**Maximum gap near the Fermi level and maximum shift of a host atom across sulfur vacancies**

The table below lists the maximum gap near the Fermi level and maximum shift of a host atom of 7 sulfur vacancies, calculated with rVV10 in the unnamed code.

```
crystal     crystal structure                                               defect  max. gap near the Fermi level (eV)  max. shift of a host atom (Å)
P2S7                      P-1            S vacancy (site 1 of 7), cell of 35 atoms                               1.298                            0.4
ZrHf3S8                 P-3m1            S vacancy (site 3 of 4), cell of 35 atoms                               0.851                            0.3
ZrSnS4                   P2/m  S vacancy (next to 2 Sn and 1 Zr), cell of 23 atoms                               0.506                            0.5
W3MoS8                  P-6m2            S vacancy (site 2 of 4), cell of 47 atoms                               0.409                            0.1
Ge4TeSeS2                  Pm            S vacancy (site 1 of 2), cell of 31 atoms                               0.382                            0.4
WMo3S8                   Imm2            S vacancy (site 4 of 4), cell of 23 atoms                               0.367                            0.0
Hf2SnSe3S3               P3m1            S vacancy (site 2 of 3), cell of 62 atoms                               0.255                            0.6
```

The maximum shift of a host atom and the maximum gap near the Fermi level appear to vary independently here. Of all the crystals in the table, the S vacancy in P2S7 has the largest maximum gap near the Fermi level (1.298 eV) and the S vacancy in Hf2SnSe3S3 has the smallest maximum gap near the Fermi level (0.255 eV).